## Computed outward shift of the neighbours, maximum shift of a host atom and gap between filled and empty levels of silicon vacancies in crystals that contain oxygen

For 9 silicon vacancies in crystals that contain oxygen, the table gives the outward shift of the neighbours, maximum shift of a host atom and gap between filled and empty levels, as calculated with r2SCAN in VASP.

| crystal | crystal structure | defect | mean outward shift of neighbours (Å) | max. shift of a host atom (Å) | gap between filled and empty levels (eV) |
|---|---|---|---|---|---|
| SnSiO4 | Cmmm | Si vacancy, cell of 23 atoms | 0.2 | 0.354 | 0.000 |
| ZrSi3O8 | Cmmm | Si vacancy (site 2 of 2), cell of 23 atoms | 0.2 | 0.252 | 0.000 |
| MgZnSiO4 | Cm | Si vacancy (site 2 of 2), cell of 27 atoms | 0.3 | 0.660 | 0.000 |
| Al2SiO5 | Pnma | Si vacancy, cell of 31 atoms | 0.1 | 0.333 | 1.133 |
| TiSiO4 | F-43m | Si vacancy, cell of 23 atoms | -0.1 | 0.056 | 0.000 |
| TiSi2GeO8 | Immm | Si vacancy, cell of 35 atoms | 0.2 | 0.378 | 0.030 |
| HfTiSi2O8 | P3 | Si vacancy (site 2 of 2), cell of 35 atoms | -0.4 | 1.922 | 2.762 |
| SiGeO4 | Pnc2 | Si vacancy, cell of 23 atoms | 0.1 | 0.201 | 0.342 |
| Li2SiO3 | Cmc2_1 | Si vacancy, cell of 35 atoms | -0.1 | 0.772 | 0.792 |

In most cases, the crystal with the larger outward shift of the neighbours has the smaller gap between filled and empty levels. Counterexample: the Si vacancy in TiSi2GeO8 and the Si vacancy in TiSiO4. Outward shift of the neighbours: 0.2 Å and -0.1 Å. Gap between filled and empty levels: 0.030 eV and 0.000 eV. So the Si vacancy in TiSi2GeO8 has the larger outward shift of the neighbours and yet the larger gap between filled and empty levels.